# Computed density of states near the Fermi level, density and volume per atom of crystals that contain selenium

Below are the density of states near the Fermi level, density and volume per atom of 11 crystals that contain selenium. Every value was computed with PBE+D3(BJ) using VASP.

| crystal | DOS within 0.2 eV of the Fermi level (states/eV per atom) | density (g/cm³) | volume per atom (Å³) |
|---|---|---|---|
| Sc2GeTe2Se2 (R3m) | 0.80 | 5.12 | 26.7 |
| HfSnTeSe3 (P3m1) | 0.13 | 7.01 | 26.1 |
| In2Se3 (R-3m) | 0.10 | 6.21 | 24.9 |
| TaGaSe4 (P2/m) | 0.30 | 6.99 | 22.4 |
| ReTeSe (P-3m1) | 0.76 | 10.18 | 21.4 |
| Pt2TeSe2S (Pm) | 0.26 | 9.59 | 20.4 |
| Cr4Te3Se (P4mm) | 0.75 | 6.84 | 20.3 |
| WPbSe2N2 (P4mm) | 0.33 | 8.11 | 19.7 |
| TaPtSe2S2 (P-3m1) | 0.34 | 8.42 | 19.7 |
| TaMo2Se3S3 (P3m1) | 0.27 | 6.94 | 18.8 |
| NbMo2Se3S3 (P3m1) | 0.28 | 6.10 | 18.7 |

The density of states near the Fermi level ranges from 0.10 states/eV per atom for In2Se3 up to 0.80 states/eV per atom for Sc2GeTe2Se2. Across these crystals, the density and the density of states near the Fermi level do not appear to be related in any obvious way. Taking only the 5 crystals that contain tellurium, the mean density of states near the Fermi level is 0.54 states/eV per atom. For the others it is 0.27 states/eV per atom.